**Table of shear modulus, elastic constant C11 and mean nearest-neighbour distance, crystals that contain niobium**

The table lists the shear modulus, elastic constant C11 and mean nearest-neighbour distance of 13 crystals that contain niobium, calculated with PET-OMAD-S in UPET. The column of mean atomic mass comes from the chemical formula alone.

| crystal | mean atomic mass (u) | shear modulus (GPa) | C11 (GPa) | mean nearest-neighbour distance (Å) |
|---|---|---|---|---|
| Nb2VCN2 (P3m1) | 46.1 | 109 | 466.08 | 2.13 |
| Ta2NbCN2 (P3m1) | 82.5 | 178 | 510.54 | 2.21 |
| Li2NbSbO6 (R-3) | 32.5 | 86 | 252.15 | 1.97 |
| Nb5C2N3 (R-3m) | 53.1 | 129 | 454.09 | 2.19 |
| TiTa2Nb2N5 (I4/mmm) | 66.6 | 140 | 477.62 | 2.14 |
| TaNb3V2N6 (P-62m) | 53.8 | 204 | 542.66 | 2.14 |
| Ti2NbRu3 (P4/mmm) | 82.0 | 87 | 343.10 | 2.65 |
| ZrNbSiC (R3m) | 56.1 | 58 | 255.53 | 2.34 |
| TiNb (CsCl type) | 70.4 | 2 | 117.66 | 2.79 |
| NbW3 (P4/mmm) | 161.1 | 98 | 386.53 | 2.76 |
| NbGaC2 (P3m1) | 46.7 | 47 | 243.45 | 2.02 |
| NbCu3Se4 (P-43m) | 74.9 | 22 | 77.43 | 2.43 |
| Ti2TaNbRu4 (P4/mmm) | 96.7 | 73 | 333.82 | 2.68 |

For TaNb3V2N6 the shear modulus is 204 GPa, the highest shear modulus listed. For TiNb it is 2 GPa, the lowest shear modulus listed. Where the elastic constant C11 is higher, the shear modulus is usually higher too. One case against the trend: for Nb2VCN2 the elastic constant C11 is 466.08 GPa and the shear modulus is 109 GPa, for Nb5C2N3 the elastic constant C11 is 454.09 GPa and the shear modulus is 129 GPa. The higher elastic constant C11 here comes with the lower shear modulus. The mean shear modulus is 152 GPa among the 5 crystals that contain nitrogen and 59 GPa among the others.